The following table holds density and shortest interatomic distance of 12 crystals of two elements, as computed with PBEsol in the unnamed code.

<table>
<tr><th>crystal</th><th>structure</th><th>density (g/cm³)</th><th>shortest distance (Å)</th></tr>
<tr><td>SnTe</td><td>rock salt</td><td>6.6</td><td>3.145</td></tr>
<tr><td>ScCo</td><td>CsCl type</td><td>6.0</td><td>2.660</td></tr>
<tr><td>ScCu2</td><td>I4/mmm</td><td>6.6</td><td>2.617</td></tr>
<tr><td>MoSi2</td><td>Fddd</td><td>6.4</td><td>2.540</td></tr>
<tr><td>W5Si3</td><td>I4/mcm</td><td>14.7</td><td>2.465</td></tr>
<tr><td>GaSe</td><td>P6_3/mmc</td><td>5.4</td><td>2.412</td></tr>
<tr><td>TaC</td><td>rock salt</td><td>14.6</td><td>2.220</td></tr>
<tr><td>Ti2O3</td><td>corundum</td><td>4.7</td><td>1.998</td></tr>
<tr><td>SiC</td><td>P6_422</td><td>3.5</td><td>1.929</td></tr>
<tr><td>MgH2</td><td>Pbcn</td><td>1.5</td><td>1.904</td></tr>
<tr><td>Ti3O5</td><td>C2/m</td><td>4.4</td><td>1.875</td></tr>
<tr><td>ScB2</td><td>P6/mmm</td><td>3.8</td><td>1.804</td></tr>
</table>

Among these crystals, SnTe shows the largest shortest interatomic distance (3.145 Å), while ScB2 shows the smallest (1.804 Å). The density and the shortest interatomic distance tend to rise together here: a higher density usually comes with a larger shortest interatomic distance. TaC and ScCo do not fit the tendency. With the higher density (14.6 g/cm³ against 6.0 g/cm³), TaC still has the smaller shortest interatomic distance (2.220 Å against 2.660 Å). The comparison of W5Si3 with SnTe yields a further exception. Here W5Si3 shows the higher density, 14.7 g/cm³ against 6.6 g/cm³ for SnTe, and still its shortest interatomic distance is smaller, namely 2.465 Å rather than 3.145 Å.